### Volume per atom, bulk modulus and maximum zone-centre phonon frequency without LO shift computed for a set of crystals that contain indium

Computed values of the volume per atom, bulk modulus and maximum zone-centre phonon frequency without LO shift are given for 13 crystals that contain indium. We used PBEsol within VASP.

```json
[
  {"crystal": "YSc2InN4", "structure": "P2/m", "volume per atom (Å³)": 12.323, "bulk modulus (GPa)": 190.0, "max. phonon at Γ, no LO shift (cm⁻¹)": 610.24},
  {"crystal": "MgIn2GeN4", "structure": "I-4", "volume per atom (Å³)": 13.495, "bulk modulus (GPa)": 146.0, "max. phonon at Γ, no LO shift (cm⁻¹)": 676.10},
  {"crystal": "InB4Sb4P", "structure": "I-4", "volume per atom (Å³)": 18.768, "bulk modulus (GPa)": 94.7, "max. phonon at Γ, no LO shift (cm⁻¹)": 647.37},
  {"crystal": "Al2InAuP4", "structure": "Pmm2", "volume per atom (Å³)": 21.608, "bulk modulus (GPa)": 82.4, "max. phonon at Γ, no LO shift (cm⁻¹)": 424.08},
  {"crystal": "In2CdS4", "structure": "spinel", "volume per atom (Å³)": 22.847, "bulk modulus (GPa)": 72.5, "max. phonon at Γ, no LO shift (cm⁻¹)": 350.93},
  {"crystal": "AlInAsP", "structure": "Pmn2_1", "volume per atom (Å³)": 24.057, "bulk modulus (GPa)": 69.6, "max. phonon at Γ, no LO shift (cm⁻¹)": 415.43},
  {"crystal": "In5As2P3", "structure": "R3m", "volume per atom (Å³)": 26.503, "bulk modulus (GPa)": 60.9, "max. phonon at Γ, no LO shift (cm⁻¹)": 322.68},
  {"crystal": "InSb", "structure": "rock salt", "volume per atom (Å³)": 27.510, "bulk modulus (GPa)": 56.9, "max. phonon at Γ, no LO shift (cm⁻¹)": 107.75},
  {"crystal": "Ga4In2Sb3As3", "structure": "P3m1", "volume per atom (Å³)": 27.481, "bulk modulus (GPa)": 54.8, "max. phonon at Γ, no LO shift (cm⁻¹)": 249.40},
  {"crystal": "AlIn4Sb3As2", "structure": "Cm", "volume per atom (Å³)": 30.837, "bulk modulus (GPa)": 49.3, "max. phonon at Γ, no LO shift (cm⁻¹)": 330.02},
  {"crystal": "Al2In2Bi3P", "structure": "Pmm2", "volume per atom (Å³)": 31.319, "bulk modulus (GPa)": 44.9, "max. phonon at Γ, no LO shift (cm⁻¹)": 374.97},
  {"crystal": "InSe", "structure": "Pnnm", "volume per atom (Å³)": 25.513, "bulk modulus (GPa)": 33.4, "max. phonon at Γ, no LO shift (cm⁻¹)": 222.95},
  {"crystal": "AlInS2", "structure": "C2/c", "volume per atom (Å³)": 23.232, "bulk modulus (GPa)": 23.8, "max. phonon at Γ, no LO shift (cm⁻¹)": 493.42}
]
```

In most cases, the crystals with a higher bulk modulus have a smaller volume per atom. InSb and AlInS2 run against this trend. InSb has the higher bulk modulus (56.9 GPa against 23.8 GPa). Yet its volume per atom is larger (27.510 Å³ against 23.232 Å³). At 190.0 GPa, YSc2InN4 shows the highest bulk modulus of the set. AlInS2 shows the lowest, with 23.8 GPa.